### A comparison of minimum direct gap, density and mean nearest-neighbour distance across crystals of three elements

This table summarizes calculated values of minimum direct gap, density and mean nearest-neighbour distance for 10 crystals of three elements. Each value comes from revPBE+D3, as implemented in SIESTA.

| crystal | minimum direct gap (eV) | density (g/cm³) | mean nearest-neighbour distance (Å) |
|---|---|---|---|
| GaInN2 (R3m) | 0.2 | 6.385 | 2.01 |
| GaAlN2 (R-3m) | 2.8 | 5.788 | 2.06 |
| CdHgS2 (R3m) | 0.5 | 6.142 | 2.54 |
| BiSb3S6 (R3m) | 0.3 | 5.100 | 2.76 |
| AlB3N4 (Imm2) | 2.8 | 2.507 | 1.51 |
| ZnPbTe2 (P-4m2) | 1.5 | 5.790 | 2.82 |
| CsSbF6 (R-3) | 4.5 | 3.989 | 2.11 |
| Ga4SbP3 (P-43m) | 0.5 | 4.479 | 2.44 |
| Na2CO3 (C2/m) | 4.2 | 2.425 | 1.70 |
| Al2InAs3 (P3m1) | 0.9 | 4.332 | 2.50 |

On the whole, the minimum direct gap is smaller where the density is higher, although the trend is not strict. An example of an exception is provided by GaAlN2 and Al2InAs3. The density is higher for GaAlN2 (5.788 g/cm³) than for Al2InAs3 (4.332 g/cm³), but the minimum direct gap is larger for GaAlN2, at 2.8 eV against 0.9 eV. The largest minimum direct gap in the table belongs to CsSbF6 (4.5 eV), and the smallest to GaInN2 (0.2 eV).